Listed here are the density, formation energy and lattice parameter a of 13 crystals of space group P3m1 that contain carbon, as obtained from PBEsol calculations run in CP2K.

```
crystal	density (g/cm³)	formation energy (eV/atom)	a (Å)
TiW3C2N2	13.442	-0.68	2.879
Hf2MoCN2	12.244	-1.33	3.175
WMoSiC	10.683	-0.11	2.967
TaNbCr2C2	9.565	-0.31	2.985
TaWSi2C4	8.239	0.13	3.155
ZrTa2SiC4	8.146	-0.03	3.342
WSi2C3	6.838	0.12	3.091
SiSnPbC	6.655	0.88	3.958
HfSi2C3	6.212	-0.09	3.223
NbSiSnC	5.653	0.86	3.466
SnGeSiC	5.033	0.51	3.767
ZrSi2C3	4.150	-0.02	3.226
TiSi2C3	3.455	-0.13	3.153
```

If one sorts the crystals by lattice parameter a, the formation energy mostly increases along with it: a larger lattice parameter a tends to come with a higher formation energy. Compare Hf2MoCN2 with WMoSiC. The lattice parameter a of Hf2MoCN2 is larger (3.175 Å against 2.967 Å), while its formation energy is lower (−1.33 eV/atom against −0.11 eV/atom), contrary to the tendency. Hf2MoCN2 and TaWSi2C4 have nearly the same lattice parameter a (3.175 Å and 3.155 Å) but clearly different formation energy (−1.33 eV/atom and 0.13 eV/atom).